# Calculated surface energy and mean nearest-neighbour distance of films that contain magnesium

For 9 films that contain magnesium, the surface energy and mean nearest-neighbour distance were calculated with PET-MAD-S 1.6+D3(BJ) using UPET 0.3.1. The results are given in the table.

| crystal | crystal structure | film | surface energy (J/m²) | mean nearest-neighbour distance (Å) |
|---|---|---|---|---|
| MgCd3O4(010) | Amm2 | 4.3 Å | 2.54 | 2.035 |
| MgHg2Te2S(100) | Imm2 | 4.5 Å | 0.36 | 2.590 |
| MgAl2C2(10-11) | P-3m1 | 10.5 Å | 1.84 | 2.070 |
| Sr4MgZnN4(100) | Cmmm | 5.4 Å | 0.66 | 2.152 |
| Ba2MgSO6(110) | Fm-3m | 11.0 Å | 1.48 | 1.934 |
| Mg6Te5Se(10-10) | P-3m1 | 3.6 Å | 0.58 | 2.646 |
| MgSiO3(10-11) | R-3 | 7.8 Å | 2.16 | 1.759 |
| MgNb2S4(001) | Pnnm | 5.0 Å | 1.67 | 2.392 |
| Mg2HgTe2Se(100) | Imm2 | 6.7 Å | 0.45 | 2.668 |

In general, the mean nearest-neighbour distance is smaller where the surface energy is higher. Compared with Ba2MgSO6(110), MgAl2C2(10-11) has a higher surface energy (1.84 J/m² against 1.48 J/m²) and nevertheless a larger mean nearest-neighbour distance (2.070 Å against 1.934 Å). Grouping the table by whether the crystals contain tellurium gives a mean surface energy of 0.46 J/m² for those 3 crystals and 1.73 J/m² for the others.